# Crystals of space group I4/mmm, with volume per atom, formation energy and density

Given below are volume per atom, formation energy and density of 14 crystals of space group I4/mmm, as calculated with SevenNet-0 using SevenNet 0.13.0.

```
crystal,volume per atom (Å³),formation energy (eV/atom),density (g/cm³)
CsRb3Br2F2,35.7,-2.13,3.414
Ca4CI4,29.5,-1.06,4.251
BaMnSbP,25.7,-0.65,5.573
KAgO,23.2,-0.84,3.892
Mg2Sn2PbS5,22.9,-0.78,4.730
Zr2Ag,21.6,-0.10,7.423
YScAl2As4,21.4,-0.76,4.731
Hf2Ag,20.8,-0.13,12.356
TlNi2S2,18.5,-0.34,6.923
Ti2Ag,17.5,-0.13,6.438
NbGe2,16.9,-0.26,7.817
Pd2Pt3,15.7,0.00,16.895
TiPt8,15.5,-0.43,19.092
Ba4Zr2TiNbO12,14.6,-3.12,6.060
```

A tendency is seen: as the density rises, the formation energy mostly rises with it. Against this trend, the formation energy of TiPt8 (-0.43 eV/atom) is lower than that of Zr2Ag (-0.10 eV/atom), even though the density of TiPt8 (19.092 g/cm³) is higher than that of Zr2Ag (7.423 g/cm³). Down one group of the periodic table, with all else fixed, the density increases steadily: Ti2Ag 6.438 g/cm³, Zr2Ag 7.423 g/cm³, Hf2Ag 12.356 g/cm³.